Each of the 8 crystals that contain sodium in the table was calculated with PBE in VASP, and the table gives the resulting volume per atom and band gap.

| crystal | structure | volume per atom (Å³) | band gap (eV) |
|---|---|---|---|
| NaF | R3m | 14.3 | 5.46 |
| Na3AlO3 | C2/m | 14.3 | 2.51 |
| Na2SrO2 | P-3m1 | 15.7 | 2.61 |
| NaAu7 | Fm-3m | 18.1 | 0.00 |
| Na3TeF | Pm-3m | 21.2 | 2.09 |
| Na3F2 | P-3m1 | 24.3 | 0.00 |
| Na3ZrB | Pm-3m | 24.9 | 0.00 |
| Na3Te2 | R-3m | 31.3 | 0.00 |

In most pairs of crystals, the one with the larger volume per atom has the smaller band gap. The tendency does not hold for Na2SrO2 and Na3AlO3. Although the volume per atom of Na2SrO2 is larger (15.7 Å³ compared with 14.3 Å³), its band gap of 2.61 eV is larger than the 2.51 eV of Na3AlO3.